### Results for crystals that contain magnesium: formation energy, band gap and effective electron mass

This table holds calculated formation energy, band gap and effective electron mass for 8 crystals that contain magnesium. The calculations used PBEsol and were run in SIESTA.

```
crystal            formation energy (eV/atom)  band gap (eV)  electron mass (mₑ)
LuMgNO (P4/mmm)                         -2.40          0.689               0.154
Mg5HgTe2Se3S (Cm)                       -0.96          1.500               0.155
Mg3HgTe2S2 (P3m1)                       -0.87          0.621               0.145
Mg4Ta2Se9 (P-3c1)                       -0.90          0.449               0.261
MgZnAl4O8 (F-43m)                       -2.90          4.496               0.350
MgZnSn2O6 (Cm)                          -1.91          1.272               0.226
MgWO4 (P2/c)                            -2.56          3.190               2.132
MgZn2O3 (I4/mmm)                        -1.95          1.655               0.228
```

The largest band gap in the table belongs to MgZnAl4O8 (4.496 eV), the smallest to Mg4Ta2Se9 (0.449 eV). Where the formation energy is higher, the band gap is mostly smaller. An exception to this is Mg5HgTe2Se3S. Its formation energy (-0.96 eV/atom) is higher than that of LuMgNO (-2.40 eV/atom), yet its band gap (1.500 eV) is larger than the 0.689 eV of LuMgNO. The 5 crystals that contain oxygen have a mean band gap of 2.260 eV, the others a mean of 0.857 eV.